Change in volume per atom, distance to the site's neighbours and maximum atomic spin moment for a set of point defects in crystals that contain nickel

The values of change in volume per atom, distance to the site's neighbours and maximum atomic spin moment below were calculated, not measured. They cover 9 point defects in crystals that contain nickel and were obtained with PBEsol in VASP.

| crystal | crystal structure | defect | change in volume (%) | mean distance to neighbours (Å) | max. spin moment of an atom (μB) |
|---|---|---|---|---|---|
| FeNi6Pt | P4/mmm | Al-doped, cell of 32 atoms | -0.8 | 2.51 | 2.83 |
| FeCo3Ni3Pt | Pmm2 | 8.33% Ir | 1.3 | 2.55 | 2.71 |
| NiSb2O4 | P4_2/mbc | Bi-doped, cell of 28 atoms | 0.2 | 2.13 | 1.52 |
| RbNiCl3 | P6_3/mmc | Li-doped, cell of 30 atoms | -0.7 | 2.51 | 1.26 |
| AlNi | CsCl type | 6.25% Cr | 0.7 | 2.51 | 0.96 |
| ZnNi2O4 | I4_1/a | Li-doped, cell of 28 atoms | -1.0 | 1.97 | 0.67 |
| Al4Co2NiAg | Pmmm | 25% Au | 4.8 | 2.60 | 0.65 |
| GaNi6Si | P4/mmm | 8.33% Pt | 3.5 | 2.51 | 0.12 |
| NiCu9 | P-6m2 | 3.7% Ag | 1.7 | 2.57 | 0.00 |

Al4Co2NiAg with 25% Au has the largest change in volume per atom in the table, at 4.8 %. Li-doped ZnNi2O4 has the smallest, at -1.0 %. The distance to the site's neighbours and the change in volume per atom tend to rise together. One exception involves Al-doped FeNi6Pt and Bi-doped NiSb2O4. Of the two, Al-doped FeNi6Pt has the larger distance to the site's neighbours, 2.51 Å to 2.13 Å. Its change in volume per atom, at -0.8 %, is smaller than the 0.2 % of Bi-doped NiSb2O4.